Elemental crystals: volume per atom and density

Here are 9 elemental crystals. The volume per atom and density in each row come from PBEsol calculations run in the unnamed code.

| crystal | volume per atom (Å³) | density (g/cm³) |
|---|---|---|
| Ca (Pm-3n) | 40.80 | 1.63 |
| Rb (P6/mmm) | 86.98 | 1.63 |
| Cs (P6_3/mmc) | 111.05 | 1.99 |
| Ga (fcc) | 17.80 | 6.50 |
| Cu (R3m) | 11.32 | 9.32 |
| Sn (P-1) | 26.26 | 7.51 |
| Nb (hcp) | 18.04 | 8.55 |
| Rb (C2/m) | 91.76 | 1.55 |
| Zr (Pm-3n) | 22.05 | 6.87 |

Crystals with a higher density mostly have a smaller volume per atom. Ga and Sn are one counterexample. The density of Sn (7.51 g/cm³) is higher than that of Ga (6.50 g/cm³), but the volume per atom of Sn (26.26 Å³) is larger than that of Ga (17.80 Å³). Why is Sn denser than Ga when its atoms take up more room? Density is mean atomic mass divided by volume per atom. The mean atomic mass of Sn is 118.71 u, against 69.72 u for Ga, and that difference outweighs the larger volume. The density ranges from 1.55 g/cm³ for Rb (C2/m) up to 9.32 g/cm³ for Cu.